The table below gives calculated Fermi velocity and density of states near the Fermi level for 9 crystals of space group R-3m, obtained with vdW-DF-cx as implemented in Quantum ESPRESSO. All structures were relaxed with r2SCAN in an earlier step, and were not relaxed again for these calculations. The column giving mean atomic mass is obtained from each formula and is not an outcome of the calculations.

```
crystal,mean atomic mass (u),mean Fermi velocity (×10⁵ m/s),DOS within 0.2 eV of the Fermi level (states/eV per atom)
Sc2TeSe,74.12,3.179,0.591
ScVN2,30.98,3.394,0.467
Sc2SeS,50.24,3.991,0.516
ZrVN2,42.55,4.274,0.503
Sc2PSe,49.96,5.424,0.402
ScTiN2,30.21,5.761,0.326
ScZrN2,41.05,7.946,0.248
ScHfN2,62.87,8.566,0.228
Ag,107.87,13.312,0.278
```

The highest Fermi velocity in the table belongs to Ag (13.312 ×10⁵ m/s), and the lowest to Sc2TeSe (3.179 ×10⁵ m/s). On the whole, Fermi velocity and density of states near the Fermi level move in opposite directions: where the Fermi velocity is higher, the density of states near the Fermi level tends to be lower. Sc2SeS and ScVN2 go against this tendency. The Fermi velocity of Sc2SeS is higher (3.991 ×10⁵ m/s compared with 3.394 ×10⁵ m/s), but its density of states near the Fermi level, at 0.516 states/eV per atom, is higher than the 0.467 states/eV per atom of ScVN2. For ScTiN2 5.761 ×10⁵ m/s, ScZrN2 7.946 ×10⁵ m/s, ScHfN2 8.566 ×10⁵ m/s, the Fermi velocity increases without interruption as the changing element moves down its group. The mean Fermi velocity is 4.198 ×10⁵ m/s for the 3 crystals that contain selenium and 7.209 ×10⁵ m/s for those that do not.